The table lists the mean nearest-neighbour distance, effective hole mass and ionisation energy of 6 sheets that contain selenium, calculated with PBE in VASP.

| crystal | mean nearest-neighbour distance (Å) | hole mass (mₑ) | ionisation energy (eV) |
|---|---|---|---|
| Ge4TeSe3 | 2.5819 | 0.214 | 4.4 |
| LaBiSe2O | 2.6161 | 0.143 | 5.3 |
| PdPtSe2S2 | 2.3022 | 0.887 | 5.4 |
| HfSe2 | 2.6848 | 0.181 | 5.6 |
| ZrSeS | 2.6161 | 0.209 | 5.9 |
| Hf3Se2S4 | 2.5728 | 0.219 | 6.0 |

On the whole, the crystals whose effective hole mass is larger are those whose mean nearest-neighbour distance is smaller. The trend does not hold everywhere. Compared with LaBiSe2O, HfSe2 has a larger effective hole mass (0.181 mₑ against 0.143 mₑ), but its mean nearest-neighbour distance is larger (2.6848 Å against 2.6161 Å). The mean nearest-neighbour distance ranges from 2.3022 Å for PdPtSe2S2 to 2.6848 Å for HfSe2.